# Crystals that contain magnesium: basal-plane lattice thermal conductivity at 300 K and minimum direct gap

I calculated the basal-plane lattice thermal conductivity at 300 K and minimum direct gap of 9 crystals that contain magnesium with PBEsol in VASP 6.6.1, and the results are in the table below.

| crystal | structure | basal-plane lattice thermal conductivity at 300 K (W/(m K)) | minimum direct gap (eV) |
|---|---|---|---|
| MgZnO2 | P6_3mc | 41.9 | 1.62 |
| MgZn3O4 | P-4m2 | 34.6 | 1.14 |
| Mg3BN3 | P4/mmm | 18.0 | 0.37 |
| MgZn2O3 | I4/mmm | 13.7 | 2.65 |
| Mg2Zn3SeS4 | I-4m2 | 13.6 | 2.30 |
| MgZn2Se2S | I-4m2 | 12.7 | 1.83 |
| BaMg2AsP | P3m1 | 5.4 | 1.68 |
| KMgAs | P4/nmm | 4.9 | 1.24 |
| NaMgP | P4/nmm | 2.8 | 1.62 |

I don't see a clear connection between the basal-plane lattice thermal conductivity at 300 K and the minimum direct gap in these results. The 3 crystals that contain oxygen have a mean basal-plane lattice thermal conductivity at 300 K of 30.1 W/(m K), the others one of 9.6 W/(m K).